The table holds 10 crystals of four elements. It lists their effective electron mass and band gap. VASP was used to compute these with PBE+D3. The crystal structures were relaxed beforehand with PBEsol. Mean atomic mass is taken from the formula. It is not part of the computed results.

```
crystal               electron mass (mₑ)  band gap (eV)  mean atomic mass (u)
Cs4SnPbCl12 (P4/mmm)               0.687          1.658                 71.28
La2AlGaO6 (R-3)                    1.512          4.349                 47.05
ZnCd3Se4O12 (P-1)                  0.711          3.326                 45.52
Cd5TeSe2S2 (I-4m2)                 0.075          0.530                 91.17
La4SeSO12 (C2)                     1.281          3.709                 47.70
ZnIn4CdO8 (F-43m)                  0.177          1.205                 54.65
AlGaCu2O4 (P312)                   0.559          1.498                 35.97
Si2GeSnO8 (C2)                     0.607          3.451                 31.29
AlGaInN3 (P2_1)                    0.187          1.718                 42.26
Li2CdSiO4 (C2/m)                   0.442          2.372                 27.30
```

The effective electron mass ranges from 0.075 mₑ to 1.512 mₑ. The low end is Cd5TeSe2S2. The high end is La2AlGaO6. Crystals with a larger effective electron mass mostly have a larger band gap as well. This is a tendency, not a strict rule. An exception: Cs4SnPbCl12 has an effective electron mass of 0.687 mₑ, above the 0.442 mₑ of Li2CdSiO4. Its band gap, 1.658 eV, is smaller than the 2.372 eV of Li2CdSiO4. AlGaCu2O4 and AlGaInN3 are also an exception. AlGaCu2O4 has the larger effective electron mass, with 0.559 mₑ against 0.187 mₑ. Yet its band gap is smaller, with 1.498 eV against 1.718 eV.